Calculations with PBE in VASP 6.6.1 give the formation energy, density and mean nearest-neighbour distance for the 12 crystals of space group Pmmm in the table below. The mean atomic mass column is read off the formula of each crystal and was not calculated.

\begin{tabular}{lrrrr}
\hline
crystal & formation energy (eV/atom) & mean atomic mass (u) & density (g/cm³) & mean nearest-neighbour distance (Å) \\
\hline
Ba3SrBiSb & -0.8252 & 138.4 & 5.21 & 3.592 \\
CsPbIBr2 & -1.2727 & 125.4 & 4.50 & 3.269 \\
CsPbICl2 & -1.3841 & 107.6 & 4.20 & 3.165 \\
NbWMo6 & -0.0545 & 106.6 & 11.00 & 2.746 \\
GaCu2Ag3Pd2 & -0.1452 & 91.7 & 9.92 & 2.698 \\
CsNaCd8P6 & -0.1248 & 77.6 & 4.98 & 2.804 \\
Zn2NiPd & -0.3848 & 74.0 & 9.23 & 2.578 \\
ZnAlCuAs2 & 0.1479 & 61.2 & 5.03 & 2.560 \\
HfSi2SnS8 & -0.4772 & 50.8 & 4.03 & 2.377 \\
VCoSi2 & -0.3393 & 41.5 & 5.84 & 2.490 \\
ScNbB4 & -0.8971 & 30.2 & 5.28 & 2.017 \\
MgFeO2 & -1.7680 & 28.0 & 4.74 & 2.139 \\
\hline
\end{tabular}

If we compare two crystals, the one with the larger mean nearest-neighbour distance will in most cases also have the higher mean atomic mass. One exception: CsNaCd8P6 has a larger mean nearest-neighbour distance than NbWMo6 (2.804 Å against 2.746 Å), while its mean atomic mass is lower (77.6 u against 106.6 u).